# Table: elastic constant C11 and Debye temperature of crystals of space group P3m1

Calculated elastic constant C11 and Debye temperature for 15 crystals of space group P3m1 are tabulated here. Method: PET-MAD-S 1.6, program: UPET. Mean atomic mass comes from the formula alone, not from the calculations.

\begin{tabular}{lrrr}
\hline
crystal & C11 (GPa) & mean atomic mass (u) & elastic Debye temperature (K) \\
\hline
ZrNbCN & 488 & 52.54 & 680 \\
GaAlN2 & 369 & 31.18 & 743 \\
Al5BP2N4 & 278 & 21.97 & 802 \\
Ti3VAl2N2 & 263 & 34.57 & 711 \\
AlGaIn4N6 & 245 & 53.34 & 451 \\
Al3CuPt & 227 & 67.91 & 440 \\
GaBSbP & 182 & 58.32 & 425 \\
AlGaIn4P6 & 118 & 61.82 & 329 \\
Si4GePb & 117 & 65.36 & 331 \\
AlGaInAs3 & 110 & 72.72 & 301 \\
CaAlAs & 107 & 47.33 & 353 \\
AlGaIn4As6 & 100 & 83.79 & 264 \\
MgCd7Se2S6 & 80 & 72.59 & 207 \\
Mg6TeSeS4 & 78 & 40.05 & 306 \\
CsRbHfF6 & 48 & 56.76 & 202 \\
\hline
\end{tabular}

As a rule, though not without exceptions, a crystal with a higher Debye temperature also has a higher elastic constant C11. The comparison between Al5BP2N4 and ZrNbCN breaks the pattern. The Debye temperature is 802 K for Al5BP2N4 and 680 K for ZrNbCN, but the elastic constant C11 of Al5BP2N4, 278 GPa, is lower than the 488 GPa found for ZrNbCN.

Along AlGaIn4N6 245 GPa, AlGaIn4P6 118 GPa, AlGaIn4As6 100 GPa, one element moves down its group and the elastic constant C11 falls at each step. The elastic constant C11 ranges from 48 GPa for CsRbHfF6 to 488 GPa for ZrNbCN.